### Computed formation energy, density and lattice parameter a across crystals with the Heusler structure that contain copper

The table lists the formation energy, density and lattice parameter a of 8 crystals with the Heusler structure that contain copper, calculated with SevenNet-0 in SevenNet. Unlike the other columns, the mean atomic mass was not calculated but taken from the formula.

| crystal | formation energy (eV/atom) | mean atomic mass (u) | density (g/cm³) | a (Å) |
|---|---|---|---|---|
| CuAu2Sn | 0.0091 | 144 | 13.040 | 6.6456 |
| LuInCu2 | −0.3273 | 104 | 9.822 | 6.5571 |
| CuAg2Sn | 0.0853 | 99 | 9.203 | 6.5981 |
| CuPd2Sn | −0.3916 | 99 | 10.371 | 6.3251 |
| ZrCdCu2 | −0.1300 | 83 | 8.347 | 6.4083 |
| ScInCu2 | −0.3256 | 72 | 7.222 | 6.4138 |
| Ni2CuSi | −0.3491 | 52 | 7.848 | 5.6136 |
| Al2CoCu | −0.4069 | 44 | 5.995 | 5.8036 |

There is a tendency for the formation energy to be higher where the lattice parameter a is larger. LuInCu2 and ZrCdCu2 run against this tendency. LuInCu2 has the larger lattice parameter a of the two (6.5571 Å against 6.4083 Å), yet its formation energy is lower (−0.3273 eV/atom against −0.1300 eV/atom). LuInCu2 and CuAg2Sn have nearly the same lattice parameter a, 6.5571 Å and 6.5981 Å, but their formation energy differs clearly, −0.3273 eV/atom against 0.0853 eV/atom. The 3 crystals that contain tin have a mean formation energy of −0.0991 eV/atom, compared with −0.3078 eV/atom for the others. Of all crystals listed, CuAg2Sn has the highest formation energy (0.0853 eV/atom), while Al2CoCu has the lowest formation energy (−0.4069 eV/atom).